Point defects in crystals that contain silicon, with computed defect formation energy, outward shift of the neighbours and maximum shift of a host atom

The table below lists the defect formation energy, outward shift of the neighbours and maximum shift of a host atom of 11 point defects in crystals that contain silicon, as calculated with MACE-MPA-0 in MACE.

| crystal | crystal structure | defect | defect formation energy (eV) | mean outward shift of neighbours (Å) | max. shift of a host atom (Å) |
|---|---|---|---|---|---|
| SiGe2Sn | Cm | Ge-on-Si antisite (site 3 of 3), cell of 24 atoms | -0.1 | 0.052 | 0.1 |
| Si | I4_1/amd | Si vacancy, cell of 31 atoms | 0.8 | 0.076 | 0.1 |
| CoNiSi4 | R-3m | Co vacancy, cell of 23 atoms | 2.9 | -0.059 | 0.1 |
| Ti3Ta3Si2C4 | P3m1 | C vacancy (site 3 of 4), cell of 47 atoms | 2.2 | 0.036 | 0.1 |
| Ti4Si7Ge | C2 | Ge-on-Ti antisite (site 1 of 3), cell of 24 atoms | 3.7 | 0.102 | 0.2 |
| Si4Ge3C | P-43m | C-on-Si antisite, cell of 32 atoms | 2.0 | -0.388 | 0.4 |
| NiMoSi | half-Heusler | Ni vacancy, cell of 23 atoms | -0.3 | -0.254 | 0.6 |
| Si2GeO6 | C2 | O vacancy (site 3 of 3), cell of 53 atoms | 5.7 | -0.320 | 0.6 |
| Si2GeSn | Pmm2 | Sn vacancy, +1.5% biaxial strain in the (001) plane, cell of 31 atoms | 1.8 | -0.467 | 0.6 |
| SiGe2SnO8 | P1 | O vacancy (site 7 of 8), cell of 35 atoms | 3.9 | -0.110 | 0.7 |
| Si5Sn3 | Amm2 | Sn vacancy (next to 3 Si and 1 Sn), cell of 31 atoms | 1.6 | -0.621 | 2.1 |

The outward shift of the neighbours and the maximum shift of a host atom are seen to move in opposite directions in most cases, so that crystals with a larger outward shift of the neighbours tend to show a smaller maximum shift of a host atom. Exceptions do occur. For the O vacancy in SiGe2SnO8, an outward shift of the neighbours of -0.110 Å is found together with a maximum shift of a host atom of 0.7 Å, and for the C-on-Si antisite in Si4Ge3C, an outward shift of the neighbours of -0.388 Å together with a maximum shift of a host atom of 0.4 Å. Thus the O vacancy in SiGe2SnO8 has the larger outward shift of the neighbours, but its maximum shift of a host atom is larger.